Entries: 13 films that contain arsenic. For each, minimum direct gap and electron affinity as calculated with PW91 (SIESTA 5.4.2). Input structures: relaxed with PBE.

| crystal | crystal structure | film | minimum direct gap (eV) | electron affinity (eV) |
|---|---|---|---|---|
| AlGa2As3(010) | Imm2 | 6.1 Å | 0.8 | 4.8 |
| AlInSbAs(11-20) | R3m | 6.5 Å | 0.3 | 4.6 |
| InAs(110) | zinc blende | 19.6 Å | 0.3 | 4.5 |
| TiTl2As2S6(10-10) | P-3 | 17.2 Å | 1.1 | 4.3 |
| Al5Ga5In5As9P6(010) | – | 10 Å, P at the surface | 1.1 | 4.1 |
| AlGaInAs3(010) | – | 10 Å, As at the surface | 1.1 | 4.0 |
| Al5Ga5In5Sb6As9(010) | – | 10 Å, Sb at the surface | 0.5 | 3.9 |
| Al3Ga2Sb3As2(010) | Cm | 8.5 Å | 1.0 | 3.8 |
| Ga3AsP2(110) | – | 12 Å, As at the surface | 1.7 | 3.8 |
| Al2BAs3(11-20) | P3m1 | 3.8 Å | 1.6 | 3.7 |
| CaZn2As2(10-11) | P-3m1 | 6.4 Å | 1.2 | 3.7 |
| Al3GaInAs5(11-20) | R3m | 4.1 Å | 2.0 | 3.5 |
| AlGaAsN(11-20) | P3m1 | 3.6 Å | 2.3 | 3.1 |

The largest electron affinity belongs to AlGa2As3(010) (4.8 eV) and the smallest to AlGaAsN(11-20) (3.1 eV). Where the minimum direct gap is larger, the electron affinity is mostly smaller. Exception: TiTl2As2S6(10-10) has the larger minimum direct gap (1.1 eV vs 0.5 eV for Al5Ga5In5Sb6As9(010)), but its electron affinity is larger (4.3 eV vs 3.9 eV).